# Crystals of space group P3m1 that contain phosphorus: calculated static permittivity and longitudinal speed of sound

This table lists 10 crystals of space group P3m1 that contain phosphorus together with their static permittivity and longitudinal speed of sound, each computed with PBEsol as implemented in Quantum ESPRESSO 7.5.

| crystal | static relative permittivity | longitudinal speed of sound (km/s) |
|---|---|---|
| Al2GaP3 | 11.2 | 7.16 |
| Al3AsP2 | 10.9 | 7.02 |
| Al5InP6 | 11.0 | 6.97 |
| GaAlP2 | 11.6 | 6.80 |
| Al2AsP | 11.1 | 6.61 |
| Al3As2P | 11.2 | 6.35 |
| CaMg2AsP | 15.4 | 6.13 |
| Al2InAsP2 | 12.0 | 5.84 |
| AlInP2 | 11.8 | 5.80 |
| SrMg2AsP | 14.7 | 5.61 |

A higher longitudinal speed of sound is, for the most part, accompanied by a lower static permittivity. One exception is Al2GaP3 relative to Al5InP6. The longitudinal speed of sound is 7.16 km/s for Al2GaP3 and 6.97 km/s for Al5InP6, but the static permittivity of Al2GaP3, 11.2, is higher than the 11.0 of Al5InP6. The highest static permittivity in the table belongs to CaMg2AsP (15.4), and the lowest to Al3AsP2 (10.9).

These calculations give no indication of whether each crystal can be synthesised, and some of them have so far been proposed only on paper.